Crystals that contain tantalum: bulk modulus and transverse speed of sound

Calculated values of bulk modulus and transverse speed of sound are reported here for 10 crystals that contain tantalum. All calculations used r2SCAN as implemented in the unnamed code. Whether each of these crystals can actually be made is not established by calculations of this kind, and some are known only on paper.

```
crystal    structure  bulk modulus (GPa)  transverse speed of sound (km/s)
TaAg2Pt2          Cm              189.09                             2.126
TaAgPt3           Cm              228.75                             2.160
TaNb2Ru3      P4/mmm              248.22                             2.325
Hf3TaSiGe       Aem2              161.51                             3.019
Ta4NbC5        P-6m2              299.66                             3.243
Ta2VMoC2        P3m1              261.67                             3.407
TaAlO4      I4_1/amd              266.13                             3.799
TaW2MoC4        Pmm2              365.16                             4.201
Ta4NbN5        P-6m2              355.00                             4.317
TaNbN2         P-3m1              346.37                             4.361
```

TaW2MoC4 has the highest bulk modulus, at 365.16 GPa. Hf3TaSiGe has the lowest, at 161.51 GPa. A higher transverse speed of sound mostly goes with a higher bulk modulus in this table. Compared with TaAgPt3, Hf3TaSiGe has a higher transverse speed of sound (3.019 km/s against 2.160 km/s) but a lower bulk modulus (161.51 GPa against 228.75 GPa), contrary to the tendency. TaNbN2 and TaW2MoC4 also depart from the tendency. TaNbN2 has the higher transverse speed of sound, 4.361 km/s compared with 4.201 km/s, but its bulk modulus of 346.37 GPa is lower than the 365.16 GPa of TaW2MoC4. Mean bulk modulus: 312.31 GPa for the 4 crystals that contain niobium, 245.38 GPa for the remaining ones.